### Table of distance to the site's neighbours, change in volume per atom and density of states near the Fermi level, aluminium-doped crystals that contain tin

The table lists distance to the site's neighbours, change in volume per atom and density of states near the Fermi level for 9 aluminium-doped crystals that contain tin. All values were calculated with r2SCAN in VASP.

```
crystal,crystal structure,defect,mean distance to neighbours (Å),change in volume (%),DOS within 0.4 eV of the Fermi level (states/eV per atom)
Hf2SnC,P6_3/mmc,"Al-doped, cell of 32 atoms",3.1754,-0.70,0.3
SiSnC2,R3m,"Al-doped, cell of 28 atoms",1.9652,-2.19,0.1
Si4GeSn2C5,Pm,"Al-doped, cell of 24 atoms",2.1278,-2.77,0.1
Ge5Sn3,R3,"Al-doped, cell of 32 atoms",2.5760,-0.02,0.3
Si5GeSn2,R3m,"Al-doped, cell of 32 atoms",2.4639,0.61,0.1
TiCo2Sn,Heusler,"Al-doped, cell of 32 atoms",2.5408,-1.45,0.3
CdSnSe2,P4/mmm,"Al-doped, cell of 32 atoms",2.6870,-0.40,0.2
MgCu4Sn,F-43m,"Al-doped, cell of 24 atoms",2.9097,-0.72,0.2
Si3GeSnC3,P3m1,"Al-doped, cell of 32 atoms",2.3173,-0.34,0.1
```

Where the distance to the site's neighbours is larger, the density of states near the Fermi level is mostly higher too. Al-doped MgCu4Sn and Al-doped TiCo2Sn break the trend. The distance to the site's neighbours is larger for Al-doped MgCu4Sn (2.9097 Å) than for Al-doped TiCo2Sn (2.5408 Å). The density of states near the Fermi level is lower for Al-doped MgCu4Sn (0.2 states/eV per atom) than for Al-doped TiCo2Sn (0.3 states/eV per atom). The distance to the site's neighbours is largest for Al-doped Hf2SnC (3.1754 Å) and smallest for Al-doped SiSnC2 (1.9652 Å).